## The bulk modulus and lattice parameter b of crystals of space group P2_1/m that contain nitrogen

The table below gives the bulk modulus and lattice parameter b of 9 crystals of space group P2_1/m that contain nitrogen. All values come from PET-MAD-S 1.6 calculations carried out in UPET 0.3.1.

| crystal | bulk modulus (GPa) | b (Å) |
|---|---|---|
| Ba2ZnAsN | 46.43 | 4.181 |
| Th2BrN2Cl | 63.63 | 4.066 |
| BaSrZn2N2F2 | 80.31 | 3.735 |
| GeSn2N4 | 137.91 | 3.311 |
| SiSn2N4 | 157.54 | 3.230 |
| Ge2SnN4 | 161.11 | 3.188 |
| SiGeSnN4 | 182.04 | 3.117 |
| Zr2HfN3 | 211.27 | 3.236 |
| ZrHfTiN3 | 223.13 | 3.161 |

The lattice parameter b and the bulk modulus largely run against each other: where the lattice parameter b is larger, the bulk modulus is usually lower. One exception concerns Zr2HfN3 and Ge2SnN4: Zr2HfN3 has the larger lattice parameter b, 3.236 Å compared with 3.188 Å, but its bulk modulus, 211.27 GPa, is higher than the 161.11 GPa of Ge2SnN4. Calculations of this kind do not show whether all of these crystals can be made. Some of them exist only on paper.